The table lists band gap, electron affinity and mean nearest-neighbour distance for 14 films that contain tellurium. All values were calculated at the PBE level with SIESTA.

```
crystal,crystal structure,film,band gap (eV),electron affinity (eV),mean nearest-neighbour distance (Å)
K4Na2Te3(110),–,"8 Å, K at the surface",2.126,1.086,3.226
BaTe(110),rock salt,19.7 Å,1.866,1.812,3.463
Na2Te(110),–,"8 Å, Na at the surface",1.993,2.353,3.100
Na2Li4Te3(110),–,"8 Å, Li at the surface",2.044,2.836,3.024
ZnTe(110),zinc blende,6.6 Å,1.875,3.394,2.671
Pb2TeS(110),P4/mmm,6.3 Å,0.997,3.535,2.905
NaBiTe2(11-20),R-3m,9.0 Å,1.130,3.595,3.017
MgTe(10-10),P6_422,10.3 Å,1.858,3.742,2.787
Zn4TeSe3(10-10),–,"14 Å, Te at the surface",0.975,3.748,2.492
Hg2TeSe(11-20),P3m1,6.9 Å,1.408,3.867,2.709
AlCuTe2(110),I-42d,10.8 Å,1.016,3.934,2.609
Mg2Sn2TeSeC2(11-20),–,"8 Å, Se at the surface",0.157,4.126,2.300
InTe(100),I4/mcm,8.6 Å,0.739,4.282,3.019
Ga2Te5(100),I4/m,11.8 Å,0.878,4.285,2.717
```

- A larger electron affinity mostly goes with a smaller band gap.
- Hg2TeSe(11-20) and Pb2TeS(110) do not follow this tendency. The electron affinity of Hg2TeSe(11-20) is larger (3.867 eV vs. 3.535 eV), yet its band gap is larger than that of Pb2TeS(110) (1.408 eV vs. 0.997 eV).
- Electron affinity is almost equal for MgTe(10-10) (3.742 eV) and Zn4TeSe3(10-10) (3.748 eV), whereas band gap is 1.858 eV and 0.975 eV respectively.
- The largest value of band gap belongs to K4Na2Te3(110) (2.126 eV), the smallest to Mg2Sn2TeSeC2(11-20) (0.157 eV).
- For the 3 entries that contain selenium, the mean band gap is 0.847 eV. It is 1.502 eV for all other entries.